**A table of minimum optical phonon frequency and volume per atom for crystals of space group P-3m1 that contain bismuth**

Each row is one of 6 crystals of space group P-3m1 that contain bismuth, with its minimum optical phonon frequency and volume per atom as calculated with PBEsol in the unnamed plane-wave code.

| crystal | min. optical phonon at Γ (cm⁻¹) | volume per atom (Å³) |
|---|---|---|
| AgPtBi2 | 75.56 | 23.8 |
| LaAl2BiO6 | 67.18 | 13.1 |
| Li3LaBi2 | 63.47 | 23.7 |
| Mg3Bi2 | 54.35 | 27.6 |
| EuIn2Bi2 | 19.13 | 31.7 |
| InBi2N3 | -107.14 | 15.2 |

Nothing in the table has a minimum optical phonon frequency above that of AgPtBi2, 75.56 cm⁻¹, or below that of InBi2N3, -107.14 cm⁻¹. As for volume per atom and minimum optical phonon frequency, I can't see a clear link between them in these numbers. If a phonon frequency in the table has a minus sign, that's the convention for an imaginary frequency. And an imaginary frequency is the sign that the crystal isn't stable in this form.